We calculate effective hole mass and effective electron mass for 8 crystals of space group R3m with LDA, using GPAW 26.7.0, and list them below. The geometries are those relaxed beforehand with r2SCAN. The formula alone fixes the mean atomic mass, so no calculation enters that column.

| crystal | mean atomic mass (u) | hole mass (mₑ) | electron mass (mₑ) |
|---|---|---|---|
| CsClO3 | 43 | 2.9 | 1.49 |
| RbClO3 | 34 | 3.0 | 1.22 |
| KClO3 | 25 | 2.4 | 1.08 |
| ZrSiC2 | 36 | 0.8 | 0.50 |
| Tl3BiSe3 | 151 | 0.4 | 0.37 |
| GaBP2 | 36 | 0.3 | 0.31 |
| MgPbTeSe | 110 | 0.3 | 0.22 |
| AlGa4As5 | 68 | 0.1 | 0.03 |

Sorting by effective electron mass roughly sorts by effective hole mass too: the larger the effective electron mass, the larger the effective hole mass, on the whole. Compare CsClO3 with RbClO3: the effective electron mass of CsClO3 is larger at 1.49 mₑ (against 1.22 mₑ), but its effective hole mass of 2.9 mₑ is smaller than the 3.0 mₑ of RbClO3.